For 10 crystals of three elements, density and volume per atom were calculated with PBE+D3(BJ) in the unnamed code, and the table gives the results. The mean atomic masses are fixed by the formulas and were not calculated.

```
crystal          structure  density (g/cm³)  mean atomic mass (u)  volume per atom (Å³)
Hf5Se8S2                Cm              7.4                   106                 23.83
In2CdO4             spinel              6.8                    58                 14.16
Ag2ClF                R-3m              6.5                    68                 17.39
BaTiO3    cubic perovskite              6.0                    47                 12.82
Sr3SnO               Pm-3m              5.0                    80                 26.67
CsSnBr3   cubic perovskite              4.2                    98                 39.30
P2Se2O                P4mm              4.1                    47                 18.89
CdSiP2               I-42d              4.0                    51                 20.90
RbSr2Si4            P4/mmm              2.9                    53                 30.17
H2C2O                  P-1              1.3                     8                 10.41
```

Of all entries, CsSnBr3 has the largest volume per atom (39.30 Å³) and H2C2O the smallest (10.41 Å³). Broadly, mean atomic mass rises with volume per atom. An exception is P2Se2O. Its volume per atom, 18.89 Å³, is larger than that of In2CdO4, 14.16 Å³, but its mean atomic mass, 47 u, is lower than the 58 u of In2CdO4. The volume per atom averages 16.59 Å³ among the 5 crystals that contain oxygen and 26.32 Å³ among the rest.